For each of 13 crystals that contain rhodium, the shear modulus, Debye temperature and bulk modulus were calculated with PBE in CP2K 2026.2 and entered in the table below.

| crystal | structure | shear modulus (GPa) | elastic Debye temperature (K) | bulk modulus (GPa) |
|---|---|---|---|---|
| LiIn2Rh | Heusler | 33.65 | 263.1 | 87.2 |
| Al3RhN | Pm-3m | 43.37 | 415.1 | 163.3 |
| AlCuRh | Pmmm | 47.09 | 353.1 | 125.2 |
| Al2CuRh | P2/m | 57.13 | 409.0 | 141.1 |
| Rh3Ge | Cu3Au type | 57.72 | 316.3 | 209.1 |
| Al2CuRh | P4/mmm | 63.62 | 427.5 | 149.4 |
| TaMnAlRh | F-43m | 118.22 | 454.5 | 217.4 |
| Al2RhRu | Heusler | 119.41 | 538.8 | 200.2 |
| RhRu3N | Pm-3m | 136.93 | 503.3 | 281.2 |
| TaRh3 | Cu3Au type | 153.59 | 450.3 | 261.0 |
| Rh3Ru | Cu3Au type | 170.31 | 513.8 | 274.3 |
| RhRu | P4/mmm | 180.37 | 529.3 | 287.3 |
| RhRu3 | Cu3Au type | 197.13 | 553.5 | 297.9 |

Of the crystals in the table, RhRu3 has the highest Debye temperature, at 553.5 K, and LiIn2Rh the lowest, at 263.1 K. The Debye temperature and the shear modulus broadly go together: crystals whose Debye temperature is higher mostly have a higher shear modulus. A departure from this is found for Al3RhN and Rh3Ge. Although the Debye temperature of Al3RhN is higher (415.1 K versus 316.3 K), its shear modulus is lower (43.37 GPa versus 57.72 GPa).